### Density, lattice parameter a, longitudinal speed of sound and elastic constant C12 for a set of crystals with the rock-salt structure

All values in the table are calculated. They cover the density, lattice parameter a, longitudinal speed of sound and elastic constant C12 of 11 crystals with the rock-salt structure and come from MACE-MPA-0+D3(BJ) runs in MACE 0.3.16.

```
crystal  density (g/cm³)   a (Å)  longitudinal speed of sound (km/s)  C12 (GPa)
BaSe                 5.0  6.6004                               3.914         17
BaS                  4.3  6.3990                               4.348         19
CsF                  4.6  6.0271                               2.891         14
SrS                  3.7  5.9881                               5.203         18
CaS                  2.7  5.6452                               6.571         21
RbF                  3.9  5.6392                               3.370         10
BaO                  6.0  5.5432                               4.420         39
KF                   2.5  5.3502                               4.699         12
SrO                  5.0  5.1531                               5.868         44
MgS                  2.8  5.1419                               7.816         47
CaO                  3.4  4.7852                               8.020         57
```

- CaO has the highest longitudinal speed of sound in the table (8.020 km/s), and CsF the lowest longitudinal speed of sound (2.891 km/s).
- The elastic constant C12 generally follows the longitudinal speed of sound: where one is higher, the other is usually higher.
- The tendency does not hold for SrS against BaO: the longitudinal speed of sound is higher for SrS (5.203 km/s against 4.420 km/s), whereas its elastic constant C12 is lower (18 GPa against 39 GPa).